Net spin moments per atom of crystals of three elements

This table holds calculated net spin moments per atom for 13 crystals of three elements. The method was PBEsol, and the program was CP2K 2026.2. Relaxation of the structures was done earlier, with r2SCAN. Mean atomic masses come from the formulas, not from the calculations.

| crystal | net moment per atom (μB) | mean atomic mass (u) |
|---|---|---|
| FeNi2Pt (Pm) | 1.16 | 92.1 |
| NbMnO4 (P2/c) | 0.67 | 35.3 |
| Rb3Cr2Cl9 (P6_3/mmc) | 0.43 | 48.5 |
| Al7Co5Pt2 (P2/m) | 0.18 | 62.4 |
| HfVO4 (Pc) | 0.17 | 48.9 |
| TiTaO4 (Pmmm) | 0.07 | 48.8 |
| Ti3WO8 (Immm) | 0.03 | 38.0 |
| K3MoI6 (Fm-3m) | 0.00 | 97.5 |
| Ba3Ru2O7 (I4/mmm) | 0.00 | 60.5 |
| SrRuO3 (Pnma) | 0.00 | 47.3 |
| Mn3PtAs (P-4m2) | 0.00 | 87.0 |
| MgMnO2 (P2_1/m) | 0.00 | 27.8 |
| MnCO3 (R-3c) | 0.00 | 23.0 |

No clear link between net spin moment per atom and mean atomic mass appears here. For the 3 crystals that contain platinum, the net spin moment per atom averages 0.45 μB. The remaining crystals average 0.14 μB.